# Calculated volume per atom and minimum direct gap of crystals of three elements

Calculations with HSE06 in the unnamed code were made for 18 crystals of three elements, and the volume per atom and minimum direct gap obtained from them are listed below. The mean atomic mass listed in the table followed from the formula alone, not from the calculations.

```
crystal,volume per atom (Å³),mean atomic mass (u),minimum direct gap (eV)
HC2N3 (Cmc2_1),5.69,11.2,6.484
ZrSnO4 (Pc),11.74,45.7,4.982
YVO4 (I4_1/a),11.75,34.0,4.534
CdSiN2 (Pna2_1),11.80,42.1,3.378
LiScO2 (R-3m),12.41,21.0,5.418
Hf2GeN4 (I-42d),12.70,69.4,2.733
BaTiO3 (Amm2),12.95,46.6,4.377
YCuO2 (R-3m),15.33,46.1,4.027
Ba2SnO4 (I4/mmm),16.33,65.3,4.808
Zn2SeO (P-4m2),16.63,56.4,1.482
Ba3Lu2O6 (I4/mmm),18.03,78.0,3.892
MgGeS3 (R-3),18.88,38.6,2.080
CuInS2 (I-42d),21.55,60.6,1.291
GaCuSe2 (R-3m),22.91,72.8,1.456
CuBiS2 (I-42d),24.71,84.2,1.508
InCuTe2 (I-42d),30.59,108.4,1.030
In2GeTe (I-42d),32.81,107.5,0.378
Hg3PbTe4 (P-43m),38.53,164.9,1.139
```

Of all the crystals listed, Hg3PbTe4 had the largest volume per atom and HC2N3 the smallest. Where the minimum direct gap was larger, the volume per atom was mostly smaller.

This did not hold for Ba2SnO4 and CdSiN2. The minimum direct gap of Ba2SnO4 was larger (4.808 eV against 3.378 eV), while its volume per atom was larger (16.33 Å³ against 11.80 Å³). For the 3 crystals that contain tellurium, the mean volume per atom was 33.98 Å³. For the rest of the table it was 15.56 Å³.